## Calculated lattice parameter c, volume per atom and density of crystals of space group P6_3/mcm that contain silicon

Listed below are the lattice parameter c, volume per atom and density of 9 crystals of space group P6_3/mcm that contain silicon, as obtained from calculations at the r2SCAN level with VASP 6.6.1. The mean atomic mass given in the table is not a calculated quantity. It follows directly from the chemical formula.

```
crystal    mean atomic mass (u)  c (Å)  volume per atom (Å³)  density (g/cm³)
Hf5Si3                   122.09  5.479                  18.3            11.09
Ti3W2Si3                  74.44  5.114                  15.1             8.18
Mo5Si3                    70.50  5.043                  14.4             8.11
Nb5Si3                    68.60  5.246                  16.2             7.03
Y5Si3                     66.10  6.398                  24.7             4.43
Ti2Nb3Si3                 57.34  5.109                  15.6             6.10
Zr3Ti2Si3                 56.71  5.325                  17.5             5.38
Mn5Si3                    44.87  4.523                  10.9             6.82
Ti5Si3                    40.45  5.116                  15.4             4.37
```

On the whole, a larger volume per atom is accompanied by a larger lattice parameter c. An exception is Ti2Nb3Si3. Its volume per atom (15.6 Å³) is larger than that of Ti3W2Si3 (15.1 Å³), yet its lattice parameter c, 5.109 Å, is smaller than the 5.114 Å of Ti3W2Si3.